For each of 6 erbium-doped crystals that contain oxygen, the table gives the distance to the site's neighbours, gap between filled and empty levels, maximum atomic spin moment and change in volume per atom as calculated with PBEsol in the unnamed code.

| crystal | crystal structure | defect | mean distance to neighbours (Å) | gap between filled and empty levels (eV) | max. spin moment of an atom (μB) | change in volume (%) |
|---|---|---|---|---|---|---|
| HfTiO4 | F-43m | Er-doped, cell of 24 atoms | 2.0419 | 0.00 | 3.058 | 2.248 |
| HfSnO4 | P-42_1m | Er-doped, cell of 24 atoms | 2.1565 | 0.00 | 3.103 | 1.363 |
| Ti2SiGeO8 | Immm | Er-doped, cell of 36 atoms | 2.1019 | 0.00 | 3.081 | 2.898 |
| TiO2 | P6_222 | Er-doped, cell of 27 atoms | 2.0438 | 0.38 | 3.066 | 3.975 |
| TiSi2O6 | C2 | Er-doped, cell of 36 atoms | 2.0404 | 0.43 | 3.063 | 2.968 |
| Sc2AlInO6 | R3 | Er-doped, cell of 40 atoms | 2.2365 | 0.76 | 2.861 | 1.142 |

The distance to the site's neighbours is largest for Er-doped Sc2AlInO6 (2.2365 Å) and smallest for Er-doped TiSi2O6 (2.0404 Å). The distance to the site's neighbours and the change in volume per atom tend to move in opposite directions in this set. The tendency does not hold for Er-doped Ti2SiGeO8 and Er-doped HfTiO4. With 2.1019 Å against 2.0419 Å, Er-doped Ti2SiGeO8 has the larger distance to the site's neighbours, but its change in volume per atom, 2.898 %, is larger than that of Er-doped HfTiO4, 2.248 %. The distance to the site's neighbours hardly differs between Er-doped HfTiO4 (2.0419 Å) and Er-doped TiO2 (2.0438 Å), while the change in volume per atom does: 2.248 % against 3.975 %.